Table of minimum optical phonon frequency and degree of spin polarisation near the Fermi level for crystals that contain vanadium

For 13 crystals that contain vanadium we calculated the minimum optical phonon frequency and degree of spin polarisation near the Fermi level with PBEsol, using the unnamed code, and the results are collected in the following table.

| crystal | min. optical phonon at Γ (cm⁻¹) | degree of spin polarisation (%) |
|---|---|---|
| VBO3 (R-3c) | 249.85 | 100 |
| VPb2O4 (I4/mmm) | -44.76 | 87 |
| NbVO4 (P-4m2) | -153.45 | 84 |
| Sr2VO4 (I4/mmm) | 123.73 | 82 |
| Ca2VO4 (I4/mmm) | 126.61 | 81 |
| VPO4 (Cmmm) | 149.43 | 80 |
| VAlAsN (P3m1) | 99.22 | 50 |
| HfVN2 (R3m) | 125.55 | 46 |
| VCo2 (Immm) | 161.76 | 36 |
| Hf2TiVN4 (I4/mmm) | 130.81 | 30 |
| Sr2VReO6 (Fm-3m) | 86.29 | 3 |
| VCu3 (P6_3/mmc) | 97.88 | 1 |
| VTe2 (CdI2 type) | 107.90 | 1 |

The minimum optical phonon frequency spans from -153.45 cm⁻¹ for NbVO4 to 249.85 cm⁻¹ for VBO3. The minimum optical phonon frequency does not follow the degree of spin polarisation near the Fermi level in any obvious direction for this set.

The table uses negative numbers for imaginary phonon frequencies. So wherever a negative frequency shows up, we can conclude that the structure is not stable in this form.